Heat capacity at 300 K, volume per atom, Poisson's ratio and Young's modulus across a set of crystals of three elements

We calculated the heat capacity at 300 K, volume per atom, Poisson's ratio and Young's modulus of 11 crystals of three elements with PET-OMAD-S, running the calculations in UPET 0.3.1. The table gathers the results.

| crystal | structure | isobaric heat capacity at 300 K (J/(K·mol of atoms)) | volume per atom (Å³) | Poisson's ratio | Young's modulus (GPa) |
|---|---|---|---|---|---|
| Rb4Br3Cl | Pm-3m | 26 | 38.92 | 0.29 | 18.93 |
| K8TeSe3 | Pm-3m | 26 | 38.49 | 0.29 | 20.64 |
| YInCu2 | Heusler | 25 | 17.47 | 0.32 | 97.12 |
| Cu6AuPt | Fm-3m | 25 | 12.52 | 0.35 | 154.24 |
| TiTaW2 | Pmmm | 24 | 16.05 | 0.39 | 133.03 |
| BaSr3F8 | Pm-3m | 24 | 16.78 | 0.30 | 80.31 |
| Zn4TeS3 | P-43m | 23 | 21.26 | 0.31 | 76.14 |
| TaNbAl6 | Cmmm | 23 | 15.61 | 0.21 | 209.12 |
| Al3Co2Rh | P-3m1 | 22 | 11.92 | 0.27 | 250.85 |
| Sc3HfN4 | Pm-3m | 19 | 11.12 | 0.17 | 412.93 |
| LuY2B6 | R-3m | 18 | 11.48 | 0.16 | 337.42 |

In this table, Young's modulus and heat capacity at 300 K tend to pull against each other, with a higher Young's modulus in most cases pairing with a lower heat capacity at 300 K. The trend breaks for Cu6AuPt and Zn4TeS3: Cu6AuPt has a higher Young's modulus (154.24 GPa, against 76.14 GPa for Zn4TeS3), but the heat capacity at 300 K of Cu6AuPt is higher, at 25 J/(K·mol of atoms) against 23 J/(K·mol of atoms).